A survey of formation energy and maximum atomic spin moment in crystals that contain iron

Here we compare 8 crystals that contain iron in terms of their formation energy and maximum atomic spin moment. The values were computed with PBE, using VASP.

| crystal | structure | formation energy (eV/atom) | max. spin moment of an atom (μB) |
|---|---|---|---|
| MnFe2Au | Pmm2 | 0.111 | 3.4 |
| Nb2FeGe4 | Cmcm | -0.227 | 2.5 |
| FeCo2Ni | P3m1 | 0.015 | 2.5 |
| Ti6Fe16Ir7 | Fm-3m | -0.139 | 2.4 |
| La2FeCo17Ge8 | Fmmm | -0.265 | 2.1 |
| V6Mn2Fe9B5 | Cm | -0.251 | 2.1 |
| Fe2NiB | Pnma | -0.209 | 2.1 |
| Ba2ZrFeO6 | Fm-3m | -2.592 | 1.7 |

Of the crystals in the table, MnFe2Au has the highest formation energy, at 0.111 eV/atom, and Ba2ZrFeO6 the lowest, at -2.592 eV/atom. As a rule, crystals with a larger maximum atomic spin moment also tend to have a higher formation energy, though the tendency is not strict. One exception is Nb2FeGe4: its maximum atomic spin moment of 2.5 μB is larger than that of Ti6Fe16Ir7 (2.4 μB), but its formation energy, -0.227 eV/atom, is lower than the -0.139 eV/atom of Ti6Fe16Ir7.